Calculated degree of spin polarisation near the Fermi level, density and volume per atom of crystals of space group Amm2

The table lists degree of spin polarisation near the Fermi level, density and volume per atom for 7 crystals of space group Amm2. All values were calculated with PBEsol in VASP 6.6.1. These calculations do not establish that every crystal listed can be made. Some of them exist only on paper.

| crystal | degree of spin polarisation (%) | density (g/cm³) | volume per atom (Å³) |
|---|---|---|---|
| SrCaRu2O6 | 0.4 | 6.20 | 11.407 |
| RuPbSeO3 | 13.3 | 7.72 | 15.596 |
| Al2Co3Cu3 | 49.7 | 7.73 | 11.316 |
| FeCo | 60.8 | 8.75 | 10.885 |
| FeCoNi | 54.8 | 9.03 | 10.636 |
| Co3Pd2PtSi3 | 36.8 | 10.05 | 12.277 |
| CoRh | 14.0 | 11.08 | 12.129 |

A higher degree of spin polarisation near the Fermi level mostly goes with a smaller volume per atom here. Against this trend, the volume per atom of Co3Pd2PtSi3 (12.277 Å³) is larger than that of SrCaRu2O6 (11.407 Å³), even though the degree of spin polarisation near the Fermi level of Co3Pd2PtSi3 (36.8 %) is higher than that of SrCaRu2O6 (0.4 %). RuPbSeO3 has the largest volume per atom in the table, at 15.596 Å³. FeCoNi has the smallest, at 10.636 Å³.